# Computed mean nearest-neighbour distance and effective hole mass of crystals of two elements

GPAW 26.7.0 calculations at the PBE level provide the mean nearest-neighbour distance and effective hole mass listed here for 17 crystals of two elements.

| crystal | structure | mean nearest-neighbour distance (Å) | hole mass (mₑ) |
|---|---|---|---|
| BN | wurtzite | 1.566 | 0.695 |
| Al2O3 | C2/m | 1.810 | 4.508 |
| Si5C3 | C2/c | 1.835 | 0.411 |
| Cu2O | Pn-3m | 1.871 | 0.454 |
| TiO2 | Pbca | 1.891 | 1.536 |
| MgO | P6_3mc | 1.994 | 1.015 |
| Hf3N4 | Fd-3m | 2.125 | 0.652 |
| MgF2 | fluorite | 2.164 | 2.036 |
| HfC | P6_3mc | 2.166 | 0.978 |
| ZnS | wurtzite | 2.355 | 0.435 |
| Si3Ge | Pm | 2.384 | 0.178 |
| GaP | zinc blende | 2.401 | 0.191 |
| SiGe | C2/m | 2.401 | 0.126 |
| NaF | CsCl type | 2.477 | 2.690 |
| HgSe | P3_221 | 2.541 | 2.278 |
| NaCl | CsCl type | 3.035 | 1.312 |
| CsI | CsCl type | 4.044 | 1.056 |

The largest effective hole mass in the table belongs to Al2O3 (4.508 mₑ), the smallest to SiGe (0.126 mₑ). For this set of crystals, mean nearest-neighbour distance and effective hole mass vary without any clear connection.

Of the crystals in the table, 3 contain silicon. Their mean effective hole mass is 0.238 mₑ, while the remaining ones average 1.417 mₑ. A similar mean nearest-neighbour distance does not imply a similar effective hole mass: Al2O3 and Si5C3 have 1.810 Å and 1.835 Å, but 4.508 mₑ and 0.411 mₑ.